Computed values for films with (11-20) faces: electron affinity and band gap

The following table gives calculated values for 13 films with (11-20) faces: the electron affinity and band gap, obtained with LDA in SIESTA 5.4.2. Before these calculations, the structures had been relaxed with PBEsol.

\begin{tabular}{lrrrr}
\hline
crystal & crystal structure & film & electron affinity (eV) & band gap (eV) \\
\hline
Al2O3(11-20) & R-3 & 9.6 Å & 4.1 & 3.6 \\
Al2GaIn2As5(11-20) & R3m & 4.1 Å & 3.8 & 1.7 \\
AlGaSbP(11-20) & P3m1 & 4.1 Å & 3.9 & 1.5 \\
Ge(11-20) & P6\_3/mmc & 8.0 Å, H-capped & 3.3 & 1.4 \\
Al4GaSb5(11-20) & R3m & 4.4 Å & 3.7 & 1.4 \\
AlGaIn2Sb4(11-20) & P3m1 & 8.9 Å & 3.9 & 1.0 \\
BaSrZnAs2(11-20) & P3m1 & 8.7 Å & 2.7 & 0.9 \\
Al2AsP(11-20) & R3m & 13.8 Å & 4.7 & 0.8 \\
HfSiC2(11-20) & R3m & 6.6 Å & 3.1 & 0.8 \\
GeSnTeSe(11-20) & R3m & 8.4 Å & 4.2 & 0.6 \\
GeSn(11-20) & R-3m & 8.6 Å, H-capped & 4.1 & 0.4 \\
CaAlAs(11-20) & P3m1 & 7.9 Å & 2.9 & 0.3 \\
GaAlAs2(11-20) & R3m & 6.0 Å & 5.1 & 0.2 \\
\hline
\end{tabular}

No clear connection between the electron affinity and the band gap can be read from this table. The electron affinity ranges from 2.7 eV for BaSrZnAs2(11-20) to 5.1 eV for GaAlAs2(11-20).